We ran PBEsol calculations in VASP 6.6.1 for 16 crystals of space group P-3m1. The table shows the resulting heat capacity at 300 K, longitudinal speed of sound and linear thermal expansion coefficient at 300 K.

```
crystal   isobaric heat capacity at 300 K (J/(K·mol of atoms))  longitudinal speed of sound (km/s)  linear thermal expansion at 300 K (×10⁻⁶/K)
Cs2RbCl3                                                  27.2                                 2.9                                        51.29
CdPb2Te3                                                  25.6                                 3.0                                        19.54
Pb3Te2S                                                   25.5                                 3.2                                        19.69
CdPb2Se3                                                  25.4                                 3.4                                        18.47
Sc3AuPt2                                                  25.1                                 4.2                                        13.60
In3Pd2                                                    25.1                                 4.2                                        13.89
CdPb2S3                                                   24.9                                 3.7                                        18.36
Sc3Au2Rh                                                  24.8                                 4.3                                        10.73
SrCd2As2                                                  24.6                                 3.9                                        14.53
CaZn2As2                                                  24.2                                 4.6                                        14.11
Bi2SO2                                                    23.6                                 4.3                                        16.51
SrZn2P2                                                   23.5                                 5.3                                        12.67
Al3Pt2                                                    23.0                                 5.3                                         9.04
Ti3Ru2Os                                                  23.0                                 6.3                                         6.07
AlIn2N3                                                   20.5                                 6.9                                        10.46
Si3C                                                      18.4                                 8.4                                        -2.39
```

The linear thermal expansion coefficient at 300 K is largest for Cs2RbCl3 (51.29 ×10⁻⁶/K) and smallest for Si3C (-2.39 ×10⁻⁶/K). Crystals with a higher longitudinal speed of sound tend to have a smaller linear thermal expansion coefficient at 300 K. Take CaZn2As2 and Sc3AuPt2. The longitudinal speed of sound of CaZn2As2 is higher (4.6 km/s vs. 4.2 km/s), but its linear thermal expansion coefficient at 300 K is larger (14.11 ×10⁻⁶/K vs. 13.60 ×10⁻⁶/K). This goes against the trend. Going down a group gives this series: CdPb2S3 18.36 ×10⁻⁶/K, CdPb2Se3 18.47 ×10⁻⁶/K, CdPb2Te3 19.54 ×10⁻⁶/K. The linear thermal expansion coefficient at 300 K grows with every step.